The table lists 8 crystals of space group I-42m that contain oxygen with their formation energy, lattice parameter c and band gap. All values were calculated with optB88-vdW in SIESTA 5.4.2. Not every crystal here is known to exist. Some are only hypothetical, and the calculations cannot tell which can be made.

| crystal | formation energy (eV/atom) | c (Å) | band gap (eV) |
|---|---|---|---|
| Hf3TiO8 | -3.75 | 10.4719 | 3.32 |
| HfTi3O8 | -3.48 | 10.4789 | 2.47 |
| ScTi2AgO6 | -2.96 | 7.8537 | 1.54 |
| ScTi2CuO6 | -2.92 | 7.7079 | 0.83 |
| ScTi2AuO6 | -2.80 | 7.8935 | 0.70 |
| CaRu2PbO6 | -1.71 | 8.0589 | 0.00 |
| BaCaRu2O6 | -2.15 | 8.0755 | 0.00 |
| SrCaRu2O6 | -2.19 | 8.0247 | 0.00 |

In general, a higher formation energy goes with a smaller band gap.